### Crystals of space group I-42d that contain tellurium: mean nearest-neighbour distance and lattice parameter c

Calculations with CHGNet 0.3.0, run in the chgnet package, provide the mean nearest-neighbour distance and lattice parameter c of the 7 crystals of space group I-42d that contain tellurium listed below. Unlike the other columns, the mean atomic mass is determined by the formula alone and was not calculated.

```
crystal  mean nearest-neighbour distance (Å)  mean atomic mass (u)   c (Å)
AgInTe2                                2.835                   119  13.421
InCuTe2                                2.665                   108  12.587
AlAgTe2                                2.694                    98  12.301
LiInTe2                                2.781                    94  13.037
AlCuTe2                                2.610                    86  12.101
LiGaTe2                                2.684                    83  12.014
LiAlTe2                                2.673                    72  12.300
```

A higher mean atomic mass is usually accompanied by a larger lattice parameter c in this table. Not every pair follows the trend. InCuTe2, whose mean atomic mass is higher than that of LiInTe2 (108 u versus 94 u), has a lattice parameter c of 12.587 Å, which is smaller than the 13.037 Å found for LiInTe2. Those 3 crystals in the table that contain indium average 13.015 Å in lattice parameter c, while the others average 12.179 Å.